Crystals that contain oxygen: volume per atom and density

Calculated values of volume per atom and density for 9 crystals that contain oxygen follow. Method: PET-OMat-S+D3(BJ). Program: UPET 0.3.1. Unlike the other columns, the mean atomic mass follows directly from the formula.

```
crystal    structure  volume per atom (Å³)  density (g/cm³)  mean atomic mass (u)
Ga2O3           R-3c                  9.93            6.271                  37.5
TaNbO5          I4mm                 19.33            4.342                  50.6
TiZnO3           R-3                 10.47            5.117                  32.2
InO           I4/mmm                 18.58            5.846                  65.4
BaSrZr2O6       Amm2                 14.61            5.723                  50.3
KLaO2           R-3m                 18.39            4.740                  52.5
LaOF          P4/nmm                 15.89            6.058                  58.0
MgSiO3           R-3                  8.86            3.761                  20.1
MgTiO3        I4/mcm                 10.44            3.823                  24.0
```

MgSiO3 sits at the bottom in volume per atom with 8.86 Å³. TaNbO5 sits at the top with 19.33 Å³. A larger volume per atom mostly goes with a higher mean atomic mass in this table. TaNbO5 has a larger volume per atom than LaOF (19.33 Å³ against 15.89 Å³). Its mean atomic mass is nevertheless lower: 50.6 u against 58.0 u.